The table lists the mean nearest-neighbour distance, formation energy and density of 16 crystals that contain titanium, calculated with optB88-vdW in VASP. The mean atomic mass was obtained from the formula and is not an output of the runs.

| crystal | mean nearest-neighbour distance (Å) | mean atomic mass (u) | formation energy (eV/atom) | density (g/cm³) |
|---|---|---|---|---|
| Ti3Cu (Cu3Au type) | 2.797 | 52 | 0.002 | 5.6 |
| TiGa2Ag (P3m1) | 2.834 | 74 | -0.012 | 7.0 |
| Ti3Pb (P6_3/mmc) | 2.895 | 88 | -0.054 | 7.9 |
| TiMo (Cmmm) | 2.655 | 72 | -0.108 | 7.5 |
| TiVSi4 (F222) | 2.506 | 35 | -0.376 | 4.3 |
| TiNi (Pmma) | 2.542 | 53 | -0.409 | 6.6 |
| TiFe (CsCl type) | 2.549 | 52 | -0.497 | 6.8 |
| Ti2Co3Ir3 (R-3m) | 2.635 | 106 | -0.500 | 13.3 |
| HfTiC2 (P4/mmm) | 2.250 | 63 | -0.975 | 9.1 |
| TiMoN2 (P312) | 2.152 | 43 | -1.193 | 7.2 |
| TiNbN2 (P4/mmm) | 2.181 | 42 | -1.497 | 6.7 |
| TiNbN2 (I4_1/amd) | 2.137 | 42 | -1.512 | 6.8 |
| Hf3Ti2NbN6 (Amm2) | 2.168 | 67 | -1.814 | 10.2 |
| CdTiO3 (R3c) | 1.955 | 42 | -2.519 | 6.0 |
| MgTiO3 (R3c) | 1.900 | 24 | -3.285 | 3.9 |
| SrTiO3 (R3c) | 2.066 | 37 | -3.508 | 5.0 |

The mean nearest-neighbour distance and the formation energy tend to rise together: a larger mean nearest-neighbour distance usually comes with a higher formation energy. Ti2Co3Ir3 and TiVSi4 run counter to this tendency. The mean nearest-neighbour distance of Ti2Co3Ir3 (2.635 Å) exceeds that of TiVSi4 (2.506 Å), whereas the formation energy of Ti2Co3Ir3 (-0.500 eV/atom) is lower than that of TiVSi4 (-0.376 eV/atom). The formation energy is highest for Ti3Cu, at 0.002 eV/atom, and lowest for SrTiO3, at -3.508 eV/atom. The mean formation energy is -3.104 eV/atom among the 3 crystals that contain oxygen and -0.688 eV/atom among the rest.